Table of minimum optical phonon frequency, Young's modulus, Poisson's ratio and elastic constant C13 for crystals of space group I4mm

Here are 10 crystals of space group I4mm. The columns show minimum optical phonon frequency, Young's modulus, Poisson's ratio and elastic constant C13. These are calculated values. The method is PET-OMAD-S, and the program is UPET.

| crystal | min. optical phonon at Γ (cm⁻¹) | Young's modulus (GPa) | Poisson's ratio | C13 (GPa) |
|---|---|---|---|---|
| ZrHfAlN3 | 80 | 401.7 | 0.222 | 122 |
| ZrHf2C2N | 126 | 398.2 | 0.217 | 87 |
| ZrHfTiN3 | 144 | 372.4 | 0.251 | 111 |
| MoSiGe | 200 | 339.2 | 0.196 | 92 |
| ZrTiMoN3 | 71 | 242.7 | 0.336 | 93 |
| HfTi3Ge2 | 108 | 147.6 | 0.302 | 77 |
| LaIrSi3 | 103 | 141.3 | 0.308 | 89 |
| AlCu2Ag2 | 98 | 83.0 | 0.386 | 117 |
| SrAgGe3 | 64 | 56.3 | 0.351 | 49 |
| SrMg2ZnIn | 85 | 30.7 | 0.361 | 31 |

Compare the Poisson's ratio with the Young's modulus. Crystals with a higher Poisson's ratio mostly have a lower Young's modulus. This is a tendency, not a rule. ZrHfAlN3 and MoSiGe break this trend. ZrHfAlN3 has the higher Poisson's ratio of the two, 0.222 against 0.196. Yet its Young's modulus is higher: 401.7 GPa against 339.2 GPa. The top value of the Poisson's ratio belongs to AlCu2Ag2: 0.386. The bottom value belongs to MoSiGe: 0.196. 4 of the crystals contain hafnium. Their mean Poisson's ratio is 0.248. For the others it is 0.323.